Here I have collected electron affinity and minimum direct gap for 18 films that contain tellurium. All values were calculated with HSE06, using VASP. Before these calculations, all structures were relaxed with PBE.

```
crystal,crystal structure,film,electron affinity (eV),minimum direct gap (eV)
InCuTe2(11-20),P3m1,8.8 Å,4.2,0.943
Pb5Te2Se3(100),C2/m,6.5 Å,4.1,0.997
Ge2SnTe2Se(11-20),P3m1,8.5 Å,4.0,1.229
Ge2TeS(010),Cm,12.1 Å,3.9,1.421
Hg3TeSeS(11-20),P3m1,6.7 Å,4.4,1.422
Sb2Te2Se(010),Cm,8.4 Å,3.9,1.590
PbTe(001),rock salt,13.1 Å,3.4,1.633
GaCuTe2(110),I-42d,8.6 Å,3.7,1.768
HgZnTe2(11-20),P3m1,9.0 Å,3.9,1.876
CdTe(110),zinc blende,11.7 Å,3.8,2.010
La2TeO2(101),I4/mmm,3.9 Å,1.2,2.602
NaBiTeSe(11-20),R3m,4.4 Å,2.9,2.653
Cd5Te3Se2(010),Cm,4.6 Å,3.4,2.705
Mg5Te2S3(100),I-4m2,6.4 Å,3.0,2.746
MgPbTeSe(11-20),R3m,4.3 Å,3.1,2.884
Cd2TeSe(11-20),P3m1,4.5 Å,3.3,2.948
Ca2TeSe(11-20),R-3m,4.4 Å,2.3,3.130
Mg4TeSe3(11-20),R3m,6.5 Å,3.1,3.175
```

Crystals with a larger electron affinity tend to have a smaller minimum direct gap, though not in every case. Cd2TeSe(11-20) and La2TeO2(101) go against this tendency. Cd2TeSe(11-20) has the larger electron affinity (3.3 eV against 1.2 eV), yet its minimum direct gap is larger (2.948 eV against 2.602 eV). CdTe(110) and PbTe(001) form another exception: CdTe(110) has the larger electron affinity (3.8 eV against 3.4 eV), yet its minimum direct gap, 2.010 eV, is larger than the 1.633 eV of PbTe(001). Mg4TeSe3(11-20) has the largest minimum direct gap here, at 3.175 eV, and InCuTe2(11-20) the smallest, at 0.943 eV. The 3 crystals that contain magnesium have a mean minimum direct gap of 2.935 eV, the others one of 1.928 eV.